The table below lists band gap, electron affinity and ionisation energy for 13 films with (110) faces. All values were calculated with MS2 in GPAW. I took structures that had already been relaxed with PBE.

```
crystal	crystal structure	film	band gap (eV)	electron affinity (eV)	ionisation energy (eV)
AlP(110)	zinc blende	5.8 Å	0.663	5.12	5.785
ZrSnSe4(110)	Imma	5.4 Å	1.036	4.84	5.880
GaP(110)	zinc blende	9.7 Å	1.256	4.34	5.600
AlAs(110)	zinc blende	18.2 Å	1.284	4.34	5.622
PbTe(110)	rock salt	11.6 Å	0.404	4.32	4.726
AlCuTe2(110)	I-42d	10.8 Å	1.071	4.10	5.170
GaAs(110)	zinc blende	16.3 Å	1.018	4.09	5.111
Ga2SbP(110)	Pmn2_1	10.7 Å	1.075	3.96	5.032
ZnS(110)	zinc blende	9.6 Å	2.670	3.59	6.258
LiGaS2(110)	I-42d	10.0 Å	3.168	3.39	6.557
LiZnN(110)	half-Heusler	10.4 Å	0.525	3.23	3.760
Cs2GeF6(110)	Fm-3m	9.7 Å	6.355	1.91	8.262
KCl(110)	CsCl type	16.3 Å	4.827	0.95	5.774
```

Crystals with a higher ionisation energy mostly have a larger band gap as well. It is a tendency, not a strict rule. Compare AlP(110) with Ga2SbP(110). AlP(110) has the higher ionisation energy of the two, 5.785 eV against 5.032 eV. Its band gap is still smaller, 0.663 eV against 1.075 eV. Likewise, ZrSnSe4(110) and GaP(110) do not follow it. For ionisation energy, ZrSnSe4(110) comes out at 5.880 eV and GaP(110) at 5.600 eV, so ZrSnSe4(110) has the higher ionisation energy. For band gap, ZrSnSe4(110) gives 1.036 eV and GaP(110) gives 1.256 eV, so the band gap of ZrSnSe4(110) is smaller.